## Crystals that contain potassium: computed volume per atom and maximum zone-centre phonon frequency without LO shift

Calculations with PET-MAD-S 1.6 in UPET 0.3.1 were carried out for 12 crystals that contain potassium, and the resulting volume per atom and maximum zone-centre phonon frequency without LO shift are collected in the table.

```
crystal,volume per atom (Å³),"max. phonon at Γ, no LO shift (cm⁻¹)"
KBa6Sc (P-6m2),55.58,104.9
K2SnPbI6 (P4/mmm),48.91,127.0
KIn3Sb2Te2 (P-4m2),39.50,186.4
K3Bi (Fm-3m),39.47,113.3
CsKCa2P2 (Pmmm),35.91,283.4
KSn3P3 (Pnma),29.27,335.3
KCuS2 (Cmcm),29.24,396.7
KYPt2Bi2 (Pmm2),26.80,207.1
K2O (rutile),25.49,276.8
KCuPbN2 (P-4m2),19.33,383.6
KScO2 (R-3m),13.68,517.0
KAl2TlH8 (Cmmm),11.50,1824.8
```

Maximum zone-centre phonon frequency without LO shift and volume per atom run roughly against each other: the crystals with a higher maximum zone-centre phonon frequency without LO shift mostly have a smaller volume per atom. A counterexample is given by CsKCa2P2 and KYPt2Bi2. Although CsKCa2P2 has the higher maximum zone-centre phonon frequency without LO shift (283.4 cm⁻¹ against 207.1 cm⁻¹), a larger volume per atom is obtained for it (35.91 Å³ against 26.80 Å³). In terms of maximum zone-centre phonon frequency without LO shift, KAl2TlH8 comes out on top with 1824.8 cm⁻¹, and KBa6Sc at the bottom with 104.9 cm⁻¹.